**Calculated ionisation energy, band gap and electron affinity for films with (100) faces**

Below are 11 films with (100) faces. For each, the table gives ionisation energy, band gap and electron affinity, calculated with AM05 in SIESTA. The structures were relaxed beforehand with PBE, a different method.

```
crystal,crystal structure,film,ionisation energy (eV),band gap (eV),electron affinity (eV)
MgO(100),P4_2/mnm,11.1 Å,5.19,3.0,2.212
MgZnO2(100),C2/m,6.4 Å,4.96,2.3,2.678
Mg5TeSe3S(100),Imm2,4.3 Å,5.58,2.8,2.782
Pb5SeS4(100),Immm,4.3 Å,4.72,1.7,3.023
ZrO2(100),Pca2_1,5.3 Å,7.00,3.7,3.303
In5AsN4(100),Imm2,3.7 Å,5.08,1.4,3.710
LiBeAs(100),P4/nmm,5.6 Å,4.24,0.5,3.754
Zn4HgTeSe4(100),Imm2,8.4 Å,5.45,1.4,4.073
CdHg4Se5(100),I-4m2,6.6 Å,5.37,1.0,4.347
BaZrS3(100),Pnma,10.8 Å,5.59,0.9,4.698
ZnSiO3(100),C2/m,17.8 Å,6.21,1.3,4.867
```

There is a tendency here. Crystals with a larger band gap mostly show a smaller electron affinity. ZrO2(100) goes against this. Its band gap is larger than that of MgZnO2(100), 3.7 eV against 2.3 eV. Yet its electron affinity is larger: 3.303 eV against 2.678 eV. Split the table in two. The 3 crystals that contain magnesium average 2.557 eV in electron affinity, the others 3.972 eV.